This memo covers 15 crystals of space group P2_1. Their formation energy and maximum atomic spin moment come from PBE+U calculations run in VASP 6.6.1 and are given in the table that follows. The mean atomic mass is listed for reference only. It is taken from the formula and was not calculated.

```
crystal     mean atomic mass (u)  formation energy (eV/atom)  max. spin moment of an atom (μB)
Eu2AlFeF9                  42.90                       -3.69                              6.74
SrLaMn4O7                  42.94                       -2.48                              4.50
Fe5O2F8                    30.88                       -2.37                              4.32
LiMnP2O7                   21.44                       -2.59                              3.89
Sr2GaFeF9                  36.29                       -3.45                              3.77
Ba2LaMnO5                  60.94                       -2.95                              3.76
Ba2Cr2SiO7                 43.23                       -2.79                              2.98
CsRbCr2F10                 36.60                       -2.90                              2.02
Ni4Bi2O9                   53.11                       -1.12                              2.01
VReSbO6                    50.55                       -2.02                              1.88
Ba2GaNiF9                  44.16                       -3.42                              1.83
Ba2AlNiF9                  40.87                       -3.71                              1.83
HfNi2O4                    51.41                       -2.34                              1.82
Li2V2NiO7                  23.87                       -2.15                              1.79
Ba2V3O9                    40.82                       -2.84                              1.02
```

Of the crystals listed, Eu2AlFeF9 has the largest maximum atomic spin moment (6.74 μB) and Ba2V3O9 has the smallest maximum atomic spin moment (1.02 μB). In this table, formation energy and maximum atomic spin moment show no clear relation to each other. Group the rows into the 3 crystals that contain iron and the rest. The first group has a mean maximum atomic spin moment of 4.94 μB, the second a mean of 2.44 μB. Eu2AlFeF9 and Ba2AlNiF9 have nearly the same formation energy (-3.69 eV/atom and -3.71 eV/atom), but clearly different maximum atomic spin moment: 6.74 μB against 1.83 μB.